Below are the density of states near the Fermi level and volume per atom of 17 crystals of four elements. The values come from PBE calculations done in VASP 6.6.1, not from measurement.

| crystal | DOS within 0.2 eV of the Fermi level (states/eV per atom) | volume per atom (Å³) |
|---|---|---|
| YSc3BN5 (R3m) | 0.015 | 10.94 |
| Sr2TiIrS6 (I4/m) | 0.436 | 20.91 |
| ZrTiNbN3 (P3m1) | 0.419 | 10.92 |
| Ba3Hf3Al2C2 (P-4m2) | 0.540 | 24.77 |
| Al3FeNi3Cu (P4mm) | 0.518 | 11.81 |
| ZrTaNb2N4 (P4mm) | 0.424 | 11.11 |
| Nb3Co2NiSi3 (P3m1) | 0.526 | 15.19 |
| CuPdPtSn (F-43m) | 0.414 | 15.99 |
| Nb2VSi5Ge (I4mm) | 0.351 | 14.50 |
| Li2MgSiO4 (P-3m1) | 0.468 | 11.13 |
| ZrHfSnS6 (P3m1) | 0.389 | 21.82 |
| MnMoCS (P-6m2) | 0.828 | 11.92 |
| Sr2ZnWS6 (Fm-3m) | 0.263 | 22.36 |
| TaGe2Pb2C (P3m1) | 0.463 | 22.98 |
| ZrHf3CN3 (I4mm) | 0.269 | 12.01 |
| CaPdSO (Pmmm) | 0.641 | 17.78 |
| RuW2MoC4 (Pmm2) | 0.391 | 10.33 |

We see no clear connection between the density of states near the Fermi level and the volume per atom among these crystals. For the 4 entries that contain nitrogen, the density of states near the Fermi level averages 0.282 states/eV per atom. The remaining entries average 0.479 states/eV per atom.